## Computed change in volume per atom, density of states near the Fermi level and substitution energy for aluminium-doped crystals that contain silicon

Below are 7 aluminium-doped crystals that contain silicon with their change in volume per atom, density of states near the Fermi level and substitution energy, each calculated with PBE using VASP.

```
crystal     crystal structure                                                             defect  change in volume (%)  DOS within 0.4 eV of the Fermi level (states/eV per atom)  substitution energy (eV)
MoSiC2                   P3m1                                         Al-doped, cell of 32 atoms                  0.98                                                      0.424                       0.6
CoNi2RuSi8               P2/m                                         Al-doped, cell of 24 atoms                  3.81                                                      0.322                       2.4
Cr3Si                   Pm-3n                                         Al-doped, cell of 32 atoms                  0.66                                                      0.708                       1.1
TiSi2                    Fddd  Al-doped, +1% biaxial strain in the (001) plane, cell of 36 atoms                  0.41                                                      0.398                       0.4
CoNi3Si8               P4/mmm                                         Al-doped, cell of 48 atoms                  2.32                                                      0.248                       2.7
Hf2TiMoSi4                 Pm                                         Al-doped, cell of 32 atoms                  0.67                                                      0.534                       0.5
Mo3Si                   Fm-3m                                         Al-doped, cell of 32 atoms                  0.55                                                      0.754                       0.2
```

A larger change in volume per atom generally goes along with a higher substitution energy in this table, although the trend is not strict. One exception involves Al-doped MoSiC2 and Al-doped Cr3Si. The change in volume per atom of Al-doped MoSiC2 (0.98 %) exceeds that of Al-doped Cr3Si (0.66 %), while its substitution energy (0.6 eV) is lower than that of Al-doped Cr3Si (1.1 eV). The change in volume per atom ranges from 0.41 % for Al-doped TiSi2 to 3.81 % for Al-doped CoNi2RuSi8.

Each defect is neutral, and its energy counts atoms as exchanged with the pure elements.